For 6 crystals that contain boron, the table reports the degree of spin polarisation near the Fermi level and maximum atomic spin moment. These are calculated values: VASP was used with revTPSS throughout. The crystal structures had been relaxed with PBEsol before these calculations were made. Please keep in mind that the mean atomic mass follows from the formula alone and did not come out of the calculations.

```
crystal    structure  degree of spin polarisation (%)  max. spin moment of an atom (μB)  mean atomic mass (u)
FeCoB2        P2_1/m                            68.10                              1.09                 34.10
MnCoB2        P2_1/m                            56.62                              1.62                 33.87
FeCoNi2B2       Fmm2                            38.49                              2.07                 42.30
FeCoPt2B2       Fmm2                            38.44                              2.39                 87.76
TaMn2B6       P6/mmm                            18.32                              1.79                 39.52
Fe3NiB2         Fmm2                            13.24                              2.14                 41.31
```

There is a tendency, with some exceptions, for the maximum atomic spin moment to be larger in crystals where the mean atomic mass is higher. Not every pair follows the trend. FeCoB2, whose mean atomic mass is higher than that of MnCoB2 (34.10 u versus 33.87 u), has a maximum atomic spin moment of 1.09 μB, which is smaller than the 1.62 μB found for MnCoB2. FeCoB2 and MnCoB2 have nearly the same mean atomic mass (34.10 u and 33.87 u), but clearly different values of the maximum atomic spin moment: 1.09 μB and 1.62 μB.